Calculations with PBEsol, carried out in Quantum ESPRESSO, gave the maximum gap near the Fermi level and defect formation energy of 10 point defects in crystals that contain aluminium shown in the table.

```
crystal     crystal structure                                                                  defect  max. gap near the Fermi level (eV)  defect formation energy (eV)
Sc2Al2InN5               R-3m                     N vacancy (next to 3 Al and 3 Sc), cell of 39 atoms                                 0.3                          3.57
AlGaSbAs                  R3m                                            Al vacancy, cell of 27 atoms                                 0.4                          2.85
InAlSb2                   R3m                                     Al-on-In antisite, cell of 28 atoms                                 0.5                         -0.14
Al3Ga2InN6               P3m1                       In-on-Al antisite (site 1 of 3), cell of 36 atoms                                 1.0                          3.02
Al2AsP                    R3m  As vacancy, +4.5% biaxial strain in the (0001) plane, cell of 27 atoms                                 1.2                          4.27
Y2ScAlO6                P-6m2                                        H interstitial, cell of 31 atoms                                 1.8                          2.11
AlGaO3                     Cm                              O vacancy (next to 3 Al), cell of 29 atoms                                 1.9                          6.51
LaAlO3                   R-3c                                             O vacancy, cell of 39 atoms                                 2.2                          6.32
AlGa2N3                  P3m1                               N vacancy (site 4 of 6), cell of 47 atoms                                 2.3                          5.71
Al7GaN8                    Pm                               N vacancy (site 3 of 8), cell of 31 atoms                                 2.8                          5.97
```

Among these crystals, the defect formation energy reached its maximum of 6.51 eV for the O vacancy in AlGaO3 and its minimum of -0.14 eV for the Al-on-In antisite in InAlSb2. When the crystals were compared pairwise, the one with the larger maximum gap near the Fermi level usually also had the higher defect formation energy. An exception was the H interstitial in Y2ScAlO6, whose maximum gap near the Fermi level of 1.8 eV exceeded the 0.3 eV of the N vacancy in Sc2Al2InN5, while its defect formation energy of 2.11 eV was lower than the 3.57 eV of the N vacancy in Sc2Al2InN5. For the 3 crystals that contain indium, the defect formation energy averaged 2.15 eV. The other crystals averaged 4.82 eV.

All defects were neutral, and their energies refer to atoms exchanged with the pure elements.